Crystals of space group Pm: mean nearest-neighbour distance and density

This table gives mean nearest-neighbour distance and density for 9 crystals of space group Pm. They were computed in the unnamed code at the PBEsol level. The mean atomic mass is taken from the formula rather than from the calculations.

| crystal | mean atomic mass (u) | mean nearest-neighbour distance (Å) | density (g/cm³) |
|---|---|---|---|
| GaIn3N4 | 59 | 2.05 | 6.8 |
| Al2Ga4Sb3P3 | 66 | 2.43 | 4.5 |
| Ti3PtSi4 | 56 | 2.46 | 6.5 |
| Ti3Al5Co4 | 43 | 2.51 | 5.4 |
| LaYCd4Co4As4 | 87 | 2.52 | 8.1 |
| NiCu8Ag6Pt | 88 | 2.57 | 10.7 |
| Pd3PtGe2Sn2 | 112 | 2.57 | 10.7 |
| CuAg5Sn2 | 105 | 2.85 | 10.0 |
| Ag5PdSn2 | 110 | 2.86 | 10.4 |

The largest mean nearest-neighbour distance in the table belongs to Ag5PdSn2, at 2.86 Å, and the smallest to GaIn3N4, at 2.05 Å. Crystals with a larger mean nearest-neighbour distance mostly have a higher mean atomic mass as well. Compare Ti3Al5Co4 and GaIn3N4: the mean nearest-neighbour distance is 2.51 Å for Ti3Al5Co4 and 2.05 Å for GaIn3N4, while the mean atomic mass is 43 u and 59 u. So the crystal with the larger mean nearest-neighbour distance here has the lower mean atomic mass.